# Calculated electronic permittivity and minimum direct gap of crystals of three elements

The table below covers 6 crystals of three elements. For each one it gives the electronic permittivity and minimum direct gap as I computed them with AM05 in VASP. All geometries had been relaxed with PBE before I ran these calculations.

| crystal | electronic relative permittivity | minimum direct gap (eV) |
|---|---|---|
| ScGa2N3 (P6_3mc) | 6.422 | 2.129 |
| AlGa2N3 (P6_3mc) | 5.406 | 2.368 |
| GaAlN2 (P3m1) | 5.175 | 2.718 |
| ScAlN2 (P3m1) | 5.915 | 3.168 |
| AlBN2 (P3m1) | 4.946 | 4.903 |
| KZnF3 (cubic perovskite) | 2.363 | 5.153 |

Of all the entries, KZnF3 comes out with the largest minimum direct gap (5.153 eV), while the smallest minimum direct gap belongs to ScGa2N3 (2.129 eV). I see a tendency for a larger minimum direct gap to come with a lower electronic permittivity, with a few entries that don't follow it. I'd point to ScAlN2 and AlGa2N3 as one exception. The minimum direct gap is 3.168 eV for ScAlN2 and 2.368 eV for AlGa2N3, while the electronic permittivity is 5.915 for ScAlN2 and 5.406 for AlGa2N3, so the electronic permittivity of ScAlN2 is higher despite its larger minimum direct gap. The 3 crystals that contain gallium have a mean minimum direct gap of 2.405 eV, the others one of 4.408 eV.